## Calculated band gaps of crystals that contain tin

What follows is a table of 13 crystals that contain tin together with their band gaps. The values are not measured but calculated, using HSE03 as implemented in VASP. All structures had first been relaxed with PBEsol, and the present calculations were carried out on these relaxed structures. The mean atomic mass in the table is not a result of the calculations but follows directly from the chemical formula.

| crystal | structure | mean atomic mass (u) | band gap (eV) |
|---|---|---|---|
| Si4GeSnN8 | Pm | 30 | 4.0 |
| SnSiO4 | Cmmm | 35 | 3.7 |
| K2SnCl6 | Fm-3m | 46 | 3.5 |
| SrCaSn2O6 | Fm-3m | 46 | 3.0 |
| CdSnO3 | R-3 | 56 | 2.5 |
| Cu2SnS3 | Imm2 | 57 | 0.3 |
| ZnSn5O6 | P-3m1 | 63 | 0.0 |
| BaSnS3 | P6_3/mmc | 70 | 1.0 |
| MgSnSe2 | P-6m2 | 75 | 0.0 |
| CsRbSnI6 | F-43m | 122 | 0.5 |
| SnTe | rock salt | 123 | 0.0 |
| Cs2SnPbI5Br | Pmmm | 131 | 0.9 |
| SnPb6Te7 | R-3 | 161 | 0.8 |

The mean atomic mass broadly moves against the band gap, so that crystals whose band gap is larger tend to have a mean atomic mass that is lower. A departure from this tendency is seen for Cs2SnPbI5Br and ZnSn5O6. Of the two, Cs2SnPbI5Br has the larger band gap, 0.9 eV compared with 0.0 eV, whereas its mean atomic mass, 131 u, is higher than the 63 u of ZnSn5O6. SnPb6Te7 and MgSnSe2 form another such case. The band gap of SnPb6Te7 (0.8 eV) is larger than that of MgSnSe2 (0.0 eV), and still the mean atomic mass of SnPb6Te7 is higher, at 161 u compared with 75 u.